## The ionisation energy, electron affinity and band gap of films with (010) faces from calculation

For 8 films with (010) faces, the ionisation energy, electron affinity and band gap were computed at the PBE level with SIESTA. The values are given in the table. Prior to these calculations, the structures were relaxed with r2SCAN.

```
crystal          crystal structure   film  ionisation energy (eV)  electron affinity (eV)  band gap (eV)
HfSnO4(010)                 P2_1/c  9.6 Å                   7.642                     5.2            2.4
AlGaIn4As6(010)                 Cm  6.3 Å                   4.808                     4.2            0.6
Cd2HgSeS2(010)                  Cm  6.2 Å                   5.668                     4.1            1.6
AlIn2SbAs2(010)               Imm2  8.6 Å                   4.551                     3.7            0.8
Al4GaSb4As(010)                 Cm  4.3 Å                   5.019                     3.5            1.6
AlBN2(010)                      Cm  5.3 Å                   4.951                     3.0            1.9
YSc2In2N5(010)                Imm2  9.2 Å                   3.715                     2.7            1.0
Sc2InN3(010)                  Immm  4.6 Å                   3.882                     2.4            1.5
```

The largest band gap in the table was found for HfSnO4(010), at 2.4 eV, and the smallest for AlGaIn4As6(010), at 0.6 eV. Crystals with a larger band gap mostly showed a higher ionisation energy as well.

The comparison of YSc2In2N5(010) with AlGaIn4As6(010) ran counter to this: a band gap of 1.0 eV against 0.6 eV came with an ionisation energy of 3.715 eV against 4.808 eV, so the ionisation energy of YSc2In2N5(010) was lower. Grouping the crystals showed a mean band gap of 1.0 eV for the 4 that contain indium, against 1.9 eV for all others.